## The density of states near the Fermi level, defect formation energy and maximum shift of a host atom of silicon vacancies

For 12 silicon vacancies, we calculated the density of states near the Fermi level, defect formation energy and maximum shift of a host atom with r2SCAN in VASP, and the results are listed in the table.

| crystal | crystal structure | defect | DOS within 0.4 eV of the Fermi level (states/eV per atom) | defect formation energy (eV) | max. shift of a host atom (Å) |
|---|---|---|---|---|---|
| HfTiTa2Si8 | Pm | Si vacancy (site 5 of 8), cell of 23 atoms | 0.28 | -0.5 | 0.40 |
| Si4SnC | Imm2 | Si vacancy (site 2 of 4), cell of 29 atoms | 0.07 | 0.0 | 0.48 |
| TiSi | Cmmm | Si vacancy, cell of 31 atoms | 0.62 | 0.9 | 0.05 |
| HfPtSi2 | Pmc2_1 | Si vacancy (next to 4 Hf, 2 Pt and 4 Si), cell of 31 atoms | 0.44 | 2.0 | 0.10 |
| Hf5Si2C3 | R-3m | Si vacancy, cell of 29 atoms | 0.31 | 2.2 | 0.07 |
| Si3Ge3C2 | P3m1 | Si vacancy (site 1 of 3), cell of 31 atoms | 0.15 | 2.4 | 0.24 |
| W4MoSi10 | Immm | Si vacancy (next to 1 Mo, 5 Si and 4 W), cell of 29 atoms | 0.31 | 2.7 | 0.12 |
| TaWMo2Si8 | Pmmm | Si vacancy (next to 4 Mo, 5 Si and 1 Ta), cell of 23 atoms | 0.32 | 2.9 | 0.12 |
| Si7C | P-4m2 | Si vacancy (site 1 of 4), cell of 31 atoms | 0.16 | 3.3 | 0.25 |
| Si3C | R-3m | Si vacancy (next to 3 C), cell of 31 atoms | 0.18 | 3.5 | 0.27 |
| LaNi2Si | R-3m | Si vacancy, cell of 31 atoms | 0.70 | 3.6 | 0.04 |
| NbSi2C3 | P3m1 | Si vacancy (site 2 of 2), cell of 23 atoms | 0.24 | 5.0 | 0.22 |

The largest maximum shift of a host atom in the table belongs to the Si vacancy in Si4SnC, at 0.48 Å, and the smallest to the Si vacancy in LaNi2Si, at 0.04 Å. In most cases, going to a crystal with a higher density of states near the Fermi level brings a smaller maximum shift of a host atom. The tendency does not hold everywhere. Take the Si vacancy in HfTiTa2Si8 and the Si vacancy in Si3Ge3C2: the Si vacancy in HfTiTa2Si8 has the higher density of states near the Fermi level, 0.28 states/eV per atom against 0.15 states/eV per atom, but its maximum shift of a host atom of 0.40 Å is larger than the 0.24 Å of the Si vacancy in Si3Ge3C2. The defect energies assume neutral defects and atoms exchanged with the pure elements.